**Density of states near the Fermi level, change in volume per atom and distance to the site's neighbours of point defects in crystals that contain molybdenum**

This table holds the density of states near the Fermi level, change in volume per atom and distance to the site's neighbours that I calculated for 7 point defects in crystals that contain molybdenum. The calculations were done with LDA in CP2K 2026.2.

```
crystal    crystal structure                     defect  DOS within 0.4 eV of the Fermi level (states/eV per atom)  change in volume (%)  mean distance to neighbours (Å)
Mo4Te5Se3                 Pm                      10% P                                                       0.34                  -2.3                             2.41
TiMoSe4                P-6m2                     25% As                                                       0.64                  -1.7                             2.50
ZrMo3Te8                  Pm  P-doped, cell of 24 atoms                                                       0.53                  -0.3                             2.45
MoP                  WC type                    12.5% S                                                       0.36                   0.0                             2.43
CrMo3CN3                P3m1  O-doped, cell of 32 atoms                                                       0.47                   0.0                             2.20
Mo5Ge3                I4/mcm                   16.7% As                                                       0.67                   0.1                             2.60
TiMoN2                  P3m1                      25% P                                                       0.52                  10.8                             2.43
```

Sorting by distance to the site's neighbours shows a tendency: the crystals with a larger distance to the site's neighbours mostly have a higher density of states near the Fermi level. An exception is Mo4Te5Se3 with 10% P: its distance to the site's neighbours (2.41 Å) is larger than that of O-doped CrMo3CN3 (2.20 Å), yet its density of states near the Fermi level (0.34 states/eV per atom) is lower than that of O-doped CrMo3CN3 (0.47 states/eV per atom). The highest density of states near the Fermi level in the table belongs to Mo5Ge3 with 16.7% As (0.67 states/eV per atom), the lowest to Mo4Te5Se3 with 10% P (0.34 states/eV per atom).